Below are 12 crystals of two elements with their minimum direct gap, longitudinal speed of sound and transverse speed of sound. All values were calculated with AM05 in SIESTA.

\begin{tabular}{lrrrr}
\hline
crystal & structure & minimum direct gap (eV) & longitudinal speed of sound (km/s) & transverse speed of sound (km/s) \\
\hline
RuSi & P2\_13 & 0.311 & 6.90 & 3.77 \\
NbN & I4\_1md & 0.621 & 9.05 & 5.52 \\
GeO2 & rutile & 0.926 & 7.73 & 4.31 \\
MoN2 & P6\_3/mmc & 1.339 & 9.33 & 5.44 \\
CsAu & CsCl type & 1.493 & 1.86 & 1.11 \\
WN2 & P6\_3/mmc & 1.792 & 7.49 & 4.38 \\
LiH & rock salt & 2.789 & 10.95 & 7.49 \\
KH & rock salt & 3.330 & 4.31 & 2.67 \\
ZrO2 & P4\_2/nmc & 4.015 & 7.08 & 3.62 \\
CsBr & CsCl type & 4.451 & 2.42 & 1.40 \\
NaH & rock salt & 4.533 & 5.81 & 3.70 \\
SiO2 & rutile & 5.197 & 11.53 & 6.99 \\
\hline
\end{tabular}

In most cases a higher longitudinal speed of sound goes with a higher transverse speed of sound, although there are exceptions. The trend breaks down for GeO2 and WN2. Although GeO2 has the higher longitudinal speed of sound of the two (7.73 km/s and 7.49 km/s), its transverse speed of sound is lower than that of WN2 (4.31 km/s and 4.38 km/s). The transverse speed of sound ranges from 1.11 km/s for CsAu up to 7.49 km/s for LiH.